Elemental crystals: calculated volume per atom and density

Below are the calculated volume per atom and density of 16 elemental crystals. All values come from SevenNet-0 calculations in SevenNet.

| crystal | structure | volume per atom (Å³) | density (g/cm³) |
|---|---|---|---|
| Re | P6_3/mmc | 15.110 | 20.46 |
| Ru | bcc | 13.764 | 12.19 |
| Pd | P6_3/mmc | 15.469 | 11.42 |
| Pd | Fd-3m | 15.806 | 11.18 |
| Ag | P6_3/mmc | 18.093 | 9.90 |
| Cu | P6_3/mmc | 11.796 | 8.95 |
| Cd | hcp | 22.969 | 8.13 |
| In | bcc | 27.840 | 6.85 |
| Sn | I4_1/amd | 28.808 | 6.84 |
| Sb | R-3m | 32.080 | 6.30 |
| La | P6_3/mmc | 37.084 | 6.22 |
| Ga | bcc | 19.104 | 6.06 |
| Al | bcc | 16.670 | 2.69 |
| Si | I4/mmm | 21.343 | 2.19 |
| Na | bcc | 37.171 | 1.03 |
| Na | hcp | 37.527 | 1.02 |

The density ranges from 1.02 g/cm³ for Na (hcp) to 20.46 g/cm³ for Re. The density and the volume per atom tend to run in opposite directions: a higher density usually comes with a smaller volume per atom.

The tendency fails for In and Al. Although In has the higher density, 6.85 g/cm³ against 2.69 g/cm³, its volume per atom of 27.840 Å³ is larger than the 16.670 Å³ of Al. The higher density of In comes from its mean atomic mass of 114.8 u, compared with 27.0 u for Al. This outweighs its larger volume per atom.